For 7 crystals of three elements, we compute the volume per atom and density with PBE, using VASP, and collect the results in the table below. The mean atomic mass does not come from the calculations. It follows directly from the chemical formula.

```
crystal,structure,mean atomic mass (u),volume per atom (Å³),density (g/cm³)
CdHg2Te3,C2,149.40,34.01,7.29
Nb2WSe5,P3m1,95.56,21.99,7.22
Cd2TeO,Pna2_1,92.10,24.77,6.17
HfSiF,P3m1,75.19,20.36,6.13
Cu2BrCl,R-3m,60.61,18.39,5.47
Zn4SiN,P4/mmm,50.60,14.93,5.63
Mg3Si2N,P-4m2,23.85,16.20,2.44
```

- Crystals with a higher mean atomic mass tend to have a larger volume per atom as well.
- Compared with Cd2TeO, Nb2WSe5 goes against the trend. It has a higher mean atomic mass, 95.56 u instead of 92.10 u, and still its volume per atom of 21.99 Å³ is smaller than the 24.77 Å³ of Cd2TeO.
- Averaged over the 3 crystals that contain silicon, the volume per atom is 17.16 Å³. For the remaining crystals, the mean is 24.79 Å³.